**Band gap and volume per atom for a set of crystals that contain rubidium**

This table holds calculated band gap and volume per atom for 8 crystals that contain rubidium. The method is PBEsol, the program GPAW.

| crystal | band gap (eV) | volume per atom (Å³) |
|---|---|---|
| Rb5PF2 (P4/mmm) | 0.000 | 37.602 |
| RbF (rock salt) | 5.622 | 22.067 |
| Rb2VAsP (Immm) | 0.000 | 27.334 |
| Rb2GeSnI6 (P4/mmm) | 0.000 | 43.139 |
| Rb2SnF6 (Fm-3m) | 5.651 | 18.576 |
| Rb2PdC2 (P-3m1) | 1.504 | 25.732 |
| Rb2GeSnBr6 (P4/mmm) | 0.000 | 35.345 |
| Rb2PtS2 (Immm) | 1.151 | 25.648 |

The 3 crystals that contain fluorine have a mean band gap of 3.758 eV, the others one of 0.531 eV. Crystals with a larger band gap mostly have a smaller volume per atom. Compare Rb2PdC2 with Rb2PtS2: band gap 1.504 eV against 1.151 eV, volume per atom 25.732 Å³ against 25.648 Å³. The band gap of Rb2PdC2 is larger, and still its volume per atom is larger.